The table lists the density of states near the Fermi level, surface energy and work function of 9 films with (101) faces that contain platinum, all calculated with PBEsol in VASP.

| crystal | crystal structure | film | DOS within 0.2 eV of the Fermi level (states/eV per atom) | surface energy (J/m²) | work function (eV) |
|---|---|---|---|---|---|
| PtPb4(101) | P4/nbm | 4.4 Å | 0.529 | 0.5 | 3.86 |
| PtGe4(101) | P4/nbm | 5.7 Å | 0.401 | 0.8 | 4.56 |
| Al4CuPt(101) | P4/mmm | 13.4 Å | 0.398 | 1.4 | 4.33 |
| Pt2Si(101) | I4/mmm | 16.4 Å | 0.292 | 1.5 | 5.00 |
| AuPt(101) | P4/mmm | 6.4 Å | 1.072 | 1.6 | 5.25 |
| MnPt(101) | P4/mmm | 8.9 Å | 0.580 | 1.7 | 4.77 |
| PdPt(101) | P4/mmm | 6.7 Å | 2.131 | 1.8 | 5.60 |
| AlPt3(101) | I4/mcm | 8.9 Å | 0.872 | 2.0 | 5.28 |
| FePt(101) | P4/mmm | 4.4 Å | 0.987 | 2.1 | 4.92 |

- On the whole, the crystals with the higher surface energy also have the larger work function.
- MnPt(101) and Pt2Si(101) break the tendency. The surface energy is higher for MnPt(101) (1.7 J/m², against 1.5 J/m²), while the work function is smaller for MnPt(101) (4.77 eV, against 5.00 eV).
- Another exception appears when we compare FePt(101) with AuPt(101). Although FePt(101) shows the higher surface energy (2.1 J/m² against 1.6 J/m² for AuPt(101)), its work function is smaller, with 4.92 eV against 5.25 eV.
- The surface energy ranges from 0.5 J/m² for PtPb4(101) to 2.1 J/m² for FePt(101).